Crystals that contain phosphorus, calculated formation energy and minimum direct gap

The following table contains calculated values of the formation energy and minimum direct gap for 13 crystals that contain phosphorus. The calculations were carried out in VASP with r2SCAN. Whether each of these crystals can actually be made is not established by such calculations. Some are known only on paper.

```
crystal	structure	formation energy (eV/atom)	minimum direct gap (eV)
Ga2In3P5	C2	-0.4183	1.5
Ag6SbPTe6	R3m	-0.0448	0.8
Al5InAs5P	Cm	-0.5932	1.9
Ba3BPO7	P6_3mc	-3.1085	3.9
Zn2PHS5	P-1	-0.5018	2.7
P2Se5	Fdd2	0.0613	0.9
Ag6SbPS6	R3	-0.1935	1.9
B3PN2	I-4m2	-0.5872	2.0
GaB2PN2	I-4m2	-0.3992	1.2
BeCdSn2P4	I-4	-0.2056	1.2
Cd2P3I	C2/c	-0.3624	1.9
Ag3PS4	Pmn2_1	-0.2787	1.6
Sc2BeP2S	P-6m2	-1.1275	1.5
```

Crystals with a larger minimum direct gap mostly have a lower formation energy. An exception is found in Ag6SbPS6 and GaB2PN2: Ag6SbPS6 has the larger minimum direct gap of the two (1.9 eV against 1.2 eV), yet its formation energy is higher than that of GaB2PN2 (−0.1935 eV/atom against −0.3992 eV/atom). In this set, the minimum direct gap is largest for Ba3BPO7 and smallest for Ag6SbPTe6, with values of 3.9 eV and 0.8 eV. The 3 crystals that contain boron have a mean minimum direct gap of 2.4 eV, the others one of 1.6 eV.